Reading a table of films that contain titanium: mean nearest-neighbour distance and work function

For this exercise we take 14 films that contain titanium and tabulate their mean nearest-neighbour distance and work function. Every value was calculated with PBEsol, using Quantum ESPRESSO 7.5.

<table>
<tr><th>crystal</th><th>crystal structure</th><th>film</th><th>mean nearest-neighbour distance (Å)</th><th>work function (eV)</th></tr>
<tr><td>TiOs(110)</td><td>CsCl type</td><td>13.0 Å</td><td>2.603</td><td>4.752</td></tr>
<tr><td>TiW3(010)</td><td>Cmmm</td><td>4.5 Å</td><td>2.572</td><td>4.691</td></tr>
<tr><td>TiRh2W(110)</td><td>P4/mmm</td><td>9.8 Å</td><td>2.599</td><td>4.391</td></tr>
<tr><td>HfTiSi2Ge2(100)</td><td>C2</td><td>6.5 Å</td><td>2.602</td><td>4.216</td></tr>
<tr><td>Ti2AuPt(110)</td><td>P4/mmm</td><td>8.0 Å</td><td>2.684</td><td>4.216</td></tr>
<tr><td>Hf2TiTaSi4(100)</td><td>–</td><td>7 Å, Ta at the surface</td><td>2.484</td><td>4.008</td></tr>
<tr><td>HfTiN2(11-20)</td><td>P-6m2</td><td>9.1 Å</td><td>2.079</td><td>3.914</td></tr>
<tr><td>ZrTiSi4(010)</td><td>P-1</td><td>10.0 Å</td><td>2.473</td><td>3.908</td></tr>
<tr><td>Zr2Ti2NbN5(100)</td><td>C2/m</td><td>4.5 Å</td><td>2.010</td><td>3.714</td></tr>
<tr><td>Ti2O(10-10)</td><td>CdI2 type</td><td>10.2 Å</td><td>2.053</td><td>3.668</td></tr>
<tr><td>HfTiC(010)</td><td>Cmmm</td><td>15.3 Å</td><td>2.154</td><td>3.561</td></tr>
<tr><td>Zr2Ti2CN3(11-20)</td><td>R3m</td><td>4.7 Å</td><td>2.100</td><td>3.268</td></tr>
<tr><td>Ti5C2N3(100)</td><td>C2/m</td><td>10.1 Å</td><td>2.011</td><td>3.211</td></tr>
<tr><td>TiN(001)</td><td>rock salt</td><td>12.6 Å</td><td>2.056</td><td>2.959</td></tr>
</table>

Crystals with a larger work function tend, on the whole, to have a larger mean nearest-neighbour distance as well. Compare Zr2Ti2NbN5(100) with Zr2Ti2CN3(11-20). The work function of Zr2Ti2NbN5(100) is larger (3.714 eV against 3.268 eV), while its mean nearest-neighbour distance is smaller (2.010 Å against 2.100 Å). Comparing TiW3(010) with Ti2AuPt(110) gives another exception. Although TiW3(010) has the larger work function, at 4.691 eV against 4.216 eV, its mean nearest-neighbour distance of 2.572 Å is smaller than the 2.684 Å found for Ti2AuPt(110).